## Computed volume per atom, maximum atomic spin moment and formation energy for a set of crystals of space group P2_1/m

The table lists the volume per atom, maximum atomic spin moment and formation energy of 7 crystals of space group P2_1/m, calculated with PBE+U in VASP 6.6.1. Unlike the other columns, the mean atomic mass requires no calculation beyond the formula.

```
crystal    mean atomic mass (u)  volume per atom (Å³)  max. spin moment of an atom (μB)  formation energy (eV/atom)
VCrNi2O6                  31.63                   9.8                              2.89                       -1.78
Ca2TaVO6                  40.80                  12.1                              1.84                       -3.28
V3AgO8                    32.39                  13.2                              0.00                       -2.08
CrWO3F2                   45.98                  14.2                              3.75                       -2.46
KGdBeF6                   35.48                  14.3                              6.84                       -3.88
V2CoPb2O8                 54.09                  15.6                              2.66                       -1.97
GdZnAs                    99.18                  21.0                              6.97                       -0.69
```

The volume per atom is largest for GdZnAs and smallest for VCrNi2O6, at 21.0 Å³ and 9.8 Å³ respectively. A larger volume per atom mostly goes with a higher mean atomic mass in these crystals. An exception is V3AgO8: its volume per atom is larger than that of Ca2TaVO6 (13.2 Å³ against 12.1 Å³), yet its mean atomic mass is lower (32.39 u against 40.80 u). Mean volume per atom: 12.7 Å³ for the 4 crystals that contain vanadium, 16.5 Å³ for the rest.